Calculated formation energy and mean nearest-neighbour distance of crystals that contain arsenic

Listed here are 14 crystals that contain arsenic together with their formation energy and mean nearest-neighbour distance, which were computed with OFR2 using VASP 6.6.1. The mean atomic mass needs no calculation of the crystal and is obtained from the formula alone.

```
crystal,mean atomic mass (u),formation energy (eV/atom),mean nearest-neighbour distance (Å)
Ba2TaAsO6 (Fm-3m),62.65,-2.58,2.19
Ti3AsO2 (P-3m1),41.75,-1.80,2.21
CsMg4As2P (P4/mmm),51.37,-0.73,2.76
RbMg4As2P (P4/mmm),45.44,-0.71,2.75
KMg4As2P (P4/mmm),39.64,-0.69,2.74
Mo2AsP (Pmm2),74.45,-0.46,2.48
AlGa4In3As8 (Pm),78.11,-0.35,2.47
GaInAs2 (P3m1),83.60,-0.31,2.51
AlGaSbAs (R3m),73.35,-0.27,2.51
Mo2AsN (Pmm2),70.21,-0.19,2.32
Al4SbAs3 (Pm-3m),56.81,-0.14,2.69
Mo2AsC (Pmm2),69.71,-0.04,2.33
Al4Sb3As (Pm-3m),68.52,-0.01,2.80
WAs2 (Pa-3),111.23,0.54,2.55
```

Within this set, knowing the formation energy of a crystal says little about its mean nearest-neighbour distance. The mean nearest-neighbour distance increases step by step along the series KMg4As2P 2.74 Å, RbMg4As2P 2.75 Å, CsMg4As2P 2.76 Å. At one end of the range stands Al4Sb3As, whose mean nearest-neighbour distance of 2.80 Å is the largest in the table, and at the other end Ba2TaAsO6, with 2.19 Å.